For 13 zinc vacancies, the defect formation energy and maximum gap near the Fermi level listed here come from calculations with PBE, carried out in SIESTA.

| crystal | crystal structure | defect | defect formation energy (eV) | max. gap near the Fermi level (eV) |
|---|---|---|---|---|
| Na2MnZnSb2 | P-4m2 | Zn vacancy, cell of 23 atoms | 1.3 | 0.37 |
| HgZnTe2 | R3m | Zn vacancy, cell of 27 atoms | 2.1 | 0.54 |
| MgZnTe2 | P3m1 | Zn vacancy (site 2 of 2), cell of 31 atoms | 2.3 | 1.50 |
| Zn2TeSe | P3m1 | Zn vacancy (next to 4 Se), cell of 31 atoms | 2.4 | 1.13 |
| ZnSiO3 | Imm2 | Zn vacancy, cell of 29 atoms | 4.9 | 2.75 |
| Zn2GeSnN4 | Pc | Zn vacancy (site 2 of 2), cell of 31 atoms | 5.1 | 0.79 |
| MgZnO2 | R-3m | Zn vacancy, cell of 27 atoms | 5.5 | 2.80 |
| HfZn2SnO6 | R3 | Zn vacancy (site 2 of 2), cell of 39 atoms | 5.5 | 2.62 |
| ZnCdO2 | Cm | Zn vacancy (site 3 of 3), cell of 35 atoms | 5.6 | 0.34 |
| Zn2CdO3 | P3m1 | Zn vacancy (site 2 of 2), cell of 23 atoms | 5.8 | 0.29 |
| MgZnGe2O6 | Pmc2_1 | Zn vacancy, cell of 39 atoms | 5.9 | 2.08 |
| Mg3ZnO4 | P-42m | Zn vacancy, −1% biaxial strain in the (001) plane, cell of 31 atoms | 6.3 | 2.60 |
| ZnIn2O4 | spinel | Zn vacancy, cell of 27 atoms | 6.4 | 1.19 |

Comparing the maximum gap near the Fermi level with the defect formation energy reveals no obvious pattern among these crystals. At one end of the range stands the Zn vacancy in ZnIn2O4, whose defect formation energy of 6.4 eV is the highest here. At the other end is the Zn vacancy in Na2MnZnSb2, with 1.3 eV. Among the 8 entries that contain oxygen, the mean defect formation energy is 5.7 eV, while for the others it is 2.6 eV. Each defect is neutral, and its energy is given for atoms traded with the pure elements.